## Table of minimum direct gap and density for crystals of space group Imm2

The minimum direct gap and density of 9 crystals of space group Imm2 are given below. These values come from calculations with r2SCAN+D3(BJ) in VASP 6.6.1. The mean atomic mass is not a calculated result. It follows directly from the chemical formula.

| crystal | minimum direct gap (eV) | mean atomic mass (u) | density (g/cm³) |
|---|---|---|---|
| In3Sb2P | 0.15 | 103.16 | 5.5 |
| Ga6InSb7 | 0.35 | 98.96 | 5.6 |
| Ga3Sb2P | 0.56 | 80.61 | 5.3 |
| Hf2SeS3 | 0.60 | 88.69 | 6.4 |
| WMo3Te2S6 | 0.72 | 76.60 | 6.4 |
| Al3Sb2P | 1.12 | 59.24 | 3.8 |
| ZnCdSn2O4 | 1.15 | 59.90 | 6.1 |
| Mo2Se3S | 1.21 | 76.81 | 6.4 |
| Ga2SeS | 1.76 | 62.62 | 4.5 |

Look at the column for the minimum direct gap. Its largest entry, 1.76 eV, is that of Ga2SeS. Its smallest entry, 0.15 eV, is that of In3Sb2P. The minimum direct gap and the mean atomic mass are roughly opposed here. A larger minimum direct gap generally comes with a lower mean atomic mass. An example against the trend is Mo2Se3S compared with Al3Sb2P. With 1.21 eV against 1.12 eV, Mo2Se3S has the larger minimum direct gap. Its mean atomic mass, however, is higher: 76.81 u against 59.24 u. Split the table into two groups. The 4 crystals that contain antimony have a mean minimum direct gap of 0.55 eV. The others have a mean of 1.09 eV. Take Al3Sb2P 1.12 eV, Ga3Sb2P 0.56 eV, In3Sb2P 0.15 eV. From one member to the next, a single element is replaced by the one below it in its group. Each step decreases the minimum direct gap.